**Change in volume per atom and substitution energy computed for a set of nitrogen-doped crystals**

The change in volume per atom and substitution energy given here for 7 nitrogen-doped crystals are results of PBEsol calculations run in GPAW.

```
crystal   crystal structure                                                               defect  change in volume (%)  substitution energy (eV)
SiGe                   Imm2     N-doped, −1% biaxial strain in the (001) plane, cell of 32 atoms                -5.295                      0.21
Ge                  diamond                                            N-doped, cell of 32 atoms                -3.286                      1.92
Hf2Si3C5               P3m1                                            N-doped, cell of 30 atoms                -0.632                     -1.00
TiSiC2                 P3m1                                            N-doped, cell of 48 atoms                -0.388                     -1.46
GeC                    P3m1                                            N-doped, cell of 30 atoms                -0.101                      0.19
SiC                  I4/mmm     N-doped, +2% biaxial strain in the (001) plane, cell of 32 atoms                 0.059                     -1.97
La2O3                 P-3m1  N-doped, +1.5% biaxial strain in the (0001) plane, cell of 30 atoms                 0.497                      5.30
```

The values of change in volume per atom span from 0.497 % for N-doped La2O3 down to -5.295 % for N-doped SiGe. The table shows no clear relation between the change in volume per atom and the substitution energy. For the 3 crystals that contain germanium, the mean change in volume per atom is -2.894 %, against -0.116 % for the rest. Only neutral defects are included. Atoms added or removed are exchanged with the pure elements.